The following table covers 14 point defects in crystals that contain gold. Their outward shift of the neighbours, maximum shift of a host atom and defect formation energy are not measured values but results of r2SCAN calculations that I carried out with VASP 6.6.1.

| crystal | crystal structure | defect | mean outward shift of neighbours (Å) | max. shift of a host atom (Å) | defect formation energy (eV) |
|---|---|---|---|---|---|
| Cu3Au | Cu3Au type | Cu-on-Au antisite, cell of 32 atoms | -0.060 | 0.1 | 0.167 |
| In2Ag9Au | P4/mmm | In-on-Ag antisite (site 2 of 4), cell of 24 atoms | 0.028 | 0.1 | 0.245 |
| Ag6AuPd | P4/mmm | Ag-on-Au antisite, cell of 32 atoms | -0.002 | 0.0 | 0.222 |
| Li2AuGe | F-43m | Li vacancy (next to 4 Au and 4 Li), cell of 31 atoms | -0.238 | 0.5 | 1.257 |
| Ti3Au | Pm-3n | Au vacancy, cell of 31 atoms | 0.029 | 0.0 | 4.548 |
| Ag2AuSn | P4/mmm | Sn-on-Au antisite, cell of 32 atoms | 0.064 | 0.1 | 0.787 |
| AgAuTe4 | P2/c | Ag-on-Au antisite, cell of 24 atoms | 0.039 | 0.0 | 0.385 |
| YAuSn | half-Heusler | Y-on-Au antisite, cell of 24 atoms | 0.115 | 0.2 | 4.512 |
| ScAuGe | P6_3mc | Sc-on-Ge antisite, cell of 36 atoms | 0.028 | 0.2 | 1.842 |
| InAgAu3 | P3m1 | Au vacancy (next to 2 Ag, 6 Au and 3 In), cell of 29 atoms | -0.158 | 0.4 | 0.695 |
| Nb3Au | Pm-3n | Nb vacancy, cell of 31 atoms | -0.023 | 0.1 | 1.751 |
| Li2CdAu | Heusler | Au-on-Li antisite, cell of 32 atoms | 0.093 | 0.1 | 0.191 |
| Zr3Au | Pm-3n | Au-on-Zr antisite, cell of 32 atoms | -0.012 | 0.1 | 1.467 |
| YAuPb | half-Heusler | Au vacancy, cell of 23 atoms | -0.121 | 0.2 | 1.593 |

No clear trend links the maximum shifts of a host atom in the table to the defect formation energies. The defect formation energy ranges from 0.167 eV for the Cu-on-Au antisite in Cu3Au to 4.548 eV for the Au vacancy in Ti3Au.